Calculated density, Young's modulus and formation energy for crystals that contain sodium

I used VASP with LDA to calculate the density, Young's modulus and formation energy of the 14 crystals that contain sodium in this table.

```
crystal       structure  density (g/cm³)  Young's modulus (GPa)  formation energy (eV/atom)
Na2MgHg        P6_3/mmc             4.56                     20                       −0.16
NaCdP            P6_3mc             3.85                     45                       −0.25
Na2Cd3Te4         P-43m             5.12                     25                       −0.49
Na2Mg3Te4         P-43m             3.61                     24                       −0.80
Na2Te      antifluorite             3.21                     31                       −0.92
KNaTe            P4/nmm             3.26                     28                       −1.02
NaInO            P4/mmm             5.42                    104                       −1.13
NaNbSeS           P-6m2             5.19                    128                       −1.25
Na3ICl2           P-6m2             3.06                     26                       −1.75
NaLi3O2           Pn-3m             2.22                     55                       −1.82
NaPF4              R-3m             3.20                     41                       −2.27
NaTlF4             R-3m             6.56                     76                       −2.37
NaSbF4             R-3m             4.56                     73                       −2.63
NaLiTa2O6          Cmmm             7.15                    279                       −2.97
```

On the whole, the formation energy is lower where the Young's modulus is higher. An exception is NaCdP: its Young's modulus is higher than that of Na3ICl2 (45 GPa against 26 GPa), yet its formation energy is higher (−0.25 eV/atom against −1.75 eV/atom). Of all entries, NaLiTa2O6 comes out with the highest Young's modulus (279 GPa). The lowest Young's modulus is that of Na2MgHg, at 20 GPa.